The following table reports calculated volume per atom, density of states near the Fermi level and maximum atomic spin moment for 8 crystals that contain nickel, obtained with r2SCAN in VASP.

<table>
<tr><th>crystal</th><th>structure</th><th>volume per atom (Å³)</th><th>DOS within 0.2 eV of the Fermi level (states/eV per atom)</th><th>max. spin moment of an atom (μB)</th></tr>
<tr><td>FeNi2Si</td><td>Heusler</td><td>11.0</td><td>0.5</td><td>3.01</td></tr>
<tr><td>FeNi</td><td>WC type</td><td>11.1</td><td>0.7</td><td>2.76</td></tr>
<tr><td>La2CrNiO6</td><td>Fm-3m</td><td>11.5</td><td>0.6</td><td>2.40</td></tr>
<tr><td>NiHgF3</td><td>cubic perovskite</td><td>13.0</td><td>0.3</td><td>1.80</td></tr>
<tr><td>FeNiPdPt</td><td>P2/m</td><td>13.5</td><td>0.7</td><td>3.30</td></tr>
<tr><td>MnInNi2</td><td>Heusler</td><td>13.7</td><td>0.7</td><td>3.90</td></tr>
<tr><td>SrNiO2</td><td>Cmcm</td><td>13.9</td><td>0.4</td><td>1.54</td></tr>
<tr><td>NiCl3</td><td>R-3c</td><td>19.4</td><td>0.5</td><td>0.96</td></tr>
</table>

In general, the maximum atomic spin moment increases with the density of states near the Fermi level, so that a higher density of states near the Fermi level mostly goes along with a larger maximum atomic spin moment. Comparing NiCl3 and NiHgF3 shows a deviation from this behaviour, since NiCl3 combines a higher density of states near the Fermi level (0.5 states/eV per atom against 0.3 states/eV per atom) with a maximum atomic spin moment that is smaller (0.96 μB against 1.80 μB). Averaged over the 3 crystals that contain iron, the maximum atomic spin moment is 3.02 μB, against 2.12 μB for the others. Values of the maximum atomic spin moment span the interval between 0.96 μB, found for NiCl3, and 3.90 μB, found for MnInNi2.